Below are mean nearest-neighbour distance and lattice parameter c of 6 crystals of space group P4/nmm, calculated with PBEsol+D3 using SIESTA.

```
crystal,mean nearest-neighbour distance (Å),c (Å)
BaBrF,2.8713,7.39
BaClF,2.7958,7.16
BaSnF4,2.3350,10.42
BaIF,2.9466,7.85
LaTeCl,3.0724,8.19
LaClO,2.6023,6.82
```

Across these crystals, knowing the mean nearest-neighbour distance says little about the lattice parameter c. The series BaClF 7.16 Å, BaBrF 7.39 Å, BaIF 7.85 Å replaces one element by the next one down its group. The lattice parameter c grows at each step. Lattice parameter c ranges from 6.82 Å for LaClO up to 10.42 Å for BaSnF4.